Below you will find maximum zone-centre phonon frequency without LO shift, elastic constant C13, shear modulus and transverse speed of sound of 9 crystals of space group I4/mcm. The numbers come from SevenNet-l3i5 calculations run in SevenNet.

```
crystal	max. phonon at Γ, no LO shift (cm⁻¹)	C13 (GPa)	shear modulus (GPa)	transverse speed of sound (km/s)
W5SiB2	551	294.6	101	2.55
WAs2	237	108.3	53	2.20
Al5Ru	398	75.0	29	2.72
Al5Ni	411	69.6	30	2.97
In2Ni	192	61.1	23	1.63
Al5Co	408	61.0	34	3.14
Th2Al	233	55.8	22	1.51
Ba3HfO5	749	46.3	29	2.13
RbO3	1000	9.3	7	1.58
```

The highest shear modulus in the table belongs to W5SiB2, at 101 GPa, and the lowest to RbO3, at 7 GPa. In most cases a higher shear modulus goes along with a higher elastic constant C13. Al5Co and Al5Ru are a case where it does not hold. Al5Co has 34 GPa for shear modulus and Al5Ru has 29 GPa, yet the elastic constant C13 of Al5Co is lower, at 61.0 GPa against 75.0 GPa.